For 15 films with (11-20) faces, the electron affinity, band gap and ionisation energy were calculated with LDA, using GPAW, and the results are collected in the following table. The crystal structures had been relaxed beforehand with PBEsol.

| crystal | crystal structure | film | electron affinity (eV) | band gap (eV) | ionisation energy (eV) |
|---|---|---|---|---|---|
| GaTlAsP(11-20) | P3m1 | 10.2 Å | 4.41 | 0.6 | 5.006 |
| InAuTe2(11-20) | P3m1 | 9.1 Å | 4.27 | 0.9 | 5.118 |
| Ga3SbAsP(11-20) | P3m1 | 6.1 Å | 5.02 | 0.2 | 5.197 |
| AlGaSbP(11-20) | P3m1 | 6.1 Å | 4.88 | 0.4 | 5.234 |
| GaInSbP(11-20) | P3m1 | 4.2 Å | 3.95 | 1.3 | 5.294 |
| GaIn2P3(11-20) | P3m1 | 8.1 Å | 4.25 | 1.2 | 5.465 |
| Al2InAsP2(11-20) | P3m1 | 10.0 Å | 4.56 | 1.0 | 5.514 |
| Cd2PI(11-20) | R3m | 6.5 Å | 4.07 | 1.5 | 5.571 |
| Al3AsP2(11-20) | P3m1 | 9.8 Å | 4.90 | 0.8 | 5.725 |
| NaInSe2(11-20) | R-3m | 4.0 Å | 3.65 | 2.2 | 5.845 |
| HgCdSe2(11-20) | P3m1 | 6.5 Å | 4.54 | 1.3 | 5.872 |
| Zn2SeS(11-20) | R3m | 5.8 Å | 3.96 | 2.1 | 6.029 |
| MgZnO2(11-20) | P3m1 | 4.9 Å | 3.90 | 2.2 | 6.087 |
| ZnS(11-20) | wurtzite | 5.7 Å | 3.76 | 2.7 | 6.431 |
| Mg2BrCl3(11-20) | P-6m2 | 6.5 Å | 4.10 | 2.6 | 6.713 |

- At the extremes of the table are Ga3SbAsP(11-20), whose electron affinity of 5.02 eV is the largest electron affinity listed, and NaInSe2(11-20), whose electron affinity of 3.65 eV is the smallest electron affinity.
- As a rule, though with some exceptions, the crystals with a larger band gap are those with a smaller electron affinity.
- Mg2BrCl3(11-20) departs from this trend. Its band gap is larger than that of GaInSbP(11-20) (2.6 eV against 1.3 eV), yet its electron affinity is larger (4.10 eV against 3.95 eV).
- Of the crystals in the table, 3 contain aluminium. Their mean electron affinity is 4.78 eV, while that of the remaining crystals is 4.16 eV.